For 8 crystals of two elements I calculated band gaps with TPSS. The runs were done in Quantum ESPRESSO 7.5, and the results are in the table. All calculations use structures relaxed previously with PBEsol. Unlike the other columns, mean atomic mass follows from the formula and was not calculated.

```
crystal    structure  band gap (eV)  mean atomic mass (u)
NaH        rock salt            4.2                  12.0
BeO         wurtzite            7.8                  12.5
Sc2O3           R-3c            4.5                  27.6
LiBr     zinc blende            5.3                  43.4
CuCl        wurtzite            0.9                  49.5
WO3           P4/nmm            0.7                  58.0
RbW        CsCl type            0.0                 134.7
NbIr          P4/mmm            0.0                 142.6
```

Band gap and mean atomic mass run against each other here: a larger band gap mostly comes with a lower mean atomic mass. LiBr goes against this: its band gap is larger than that of NaH (5.3 eV against 4.2 eV), yet its mean atomic mass is higher (43.4 u against 12.0 u).